This table contains calculated values of longitudinal speed of sound, elastic constant C12 and Young's modulus for 13 crystals of space group P-4m2. All calculations were done in UPET using PET-MAD-S 1.6.

```
crystal,longitudinal speed of sound (km/s),C12 (GPa),Young's modulus (GPa)
GeSn2Pb,3.254,24.4,48
Ga2PN,6.602,46.9,179
MgCdSe2,3.985,27.5,46
NaHfCuN2,4.185,100.6,74
Zr2GaSb3,4.492,54.6,128
Si3C,9.154,68.5,195
GaBP2,7.799,36.4,206
InBSb2,4.129,37.6,78
MoSiC2,7.123,125.2,153
B2PN,12.309,63.9,439
GaAlN2,8.710,43.2,303
AlGa3Sb4,4.082,19.1,70
In3AgSb2Te2,3.293,22.4,40
```

- There is a tendency for the Young's modulus to be higher in crystals whose longitudinal speed of sound is higher.
- MgCdSe2 has a higher longitudinal speed of sound than GeSn2Pb (3.985 km/s against 3.254 km/s), but its Young's modulus is lower (46 GPa against 48 GPa).
- The 3 crystals that contain phosphorus have a mean longitudinal speed of sound of 8.903 km/s. For the others, the mean is 5.241 km/s.